Listed below are 8 crystals that contain tantalum with their maximum zone-centre phonon frequency without LO shift, volume per atom, density and formation energy. All values were calculated with PBEsol in the unnamed plane-wave code.

| crystal | structure | max. phonon at Γ, no LO shift (cm⁻¹) | volume per atom (Å³) | density (g/cm³) | formation energy (eV/atom) |
|---|---|---|---|---|---|
| Ti2TaMoSi4 | Pmm2 | 422 | 14.746 | 6.8 | -0.465 |
| TaWSiC | P3m1 | 650 | 12.960 | 13.0 | -0.208 |
| TaNbAl2 | I4/mmm | 317 | 16.390 | 8.3 | -0.252 |
| Ta4W5 | P-3m1 | 200 | 16.399 | 18.5 | -0.114 |
| Ta2NbN3 | P-62c | 687 | 11.232 | 12.2 | -1.337 |
| Ta2WMoN4 | Pmm2 | 605 | 10.301 | 14.1 | -0.857 |
| TaVSe5 | Cmmm | 332 | 36.246 | 4.1 | -0.153 |
| LuTaN2 | P6_3/mmc | 667 | 11.350 | 14.0 | -1.692 |

The maximum zone-centre phonon frequency without LO shift and the volume per atom broadly run in opposite directions: the crystals with a higher maximum zone-centre phonon frequency without LO shift mostly have a smaller volume per atom. An exception is seen with LuTaN2 and Ta2WMoN4: LuTaN2 has the higher maximum zone-centre phonon frequency without LO shift (667 cm⁻¹ against 605 cm⁻¹), yet its volume per atom (11.350 Å³) is larger than that of Ta2WMoN4 (10.301 Å³). For the 3 crystals that contain nitrogen, the mean maximum zone-centre phonon frequency without LO shift is 653 cm⁻¹. For the remaining ones, it is 384 cm⁻¹.